**Calculated formation energy and volume per atom for crystals that contain tin**

For 12 crystals that contain tin, the formation energy and volume per atom were calculated with PBEsol in VASP 6.6.1. The results are given below. Mean atomic masses are taken from the chemical formulas, not from the calculations.

| crystal | structure | mean atomic mass (u) | formation energy (eV/atom) | volume per atom (Å³) |
|---|---|---|---|---|
| SrSnO3 | P4/mbm | 51 | -2.3359 | 13.30 |
| HfGe2SnO8 | I-4 | 48 | -2.2139 | 10.31 |
| Ti3SnO8 | Immm | 33 | -2.7738 | 10.83 |
| ZnSnO3 | Pca2_1 | 46 | -1.6009 | 11.12 |
| Cd2GeSnAsP3 | Pc | 73 | -0.0345 | 24.49 |
| Zn2Sn3O5 | I4/mmm | 57 | -1.1072 | 15.27 |
| Ta2CoCuSn2 | P3m1 | 120 | -0.0071 | 16.32 |
| LiZnPtSn | F-43m | 97 | -0.5322 | 15.64 |
| Cd2Sn5PbTe6Se2 | Fmmm | 122 | -0.3225 | 29.12 |
| AgSn | NiAs type | 113 | -0.0109 | 22.48 |
| Sn2SbI | P3m1 | 122 | -0.1721 | 37.44 |
| HgSn2 | fluorite | 146 | 0.0752 | 28.14 |

There is a positive tendency: where the mean atomic mass is higher, the volume per atom is usually larger. One exception is Ta2CoCuSn2 compared with Cd2GeSnAsP3. Its mean atomic mass of 120 u exceeds the 73 u of Cd2GeSnAsP3, while its volume per atom of 16.32 Å³ is smaller than the 24.49 Å³ of Cd2GeSnAsP3. Of the crystals in the table, Sn2SbI has the largest volume per atom, at 37.44 Å³, and HfGe2SnO8 has the smallest volume per atom, at 10.31 Å³.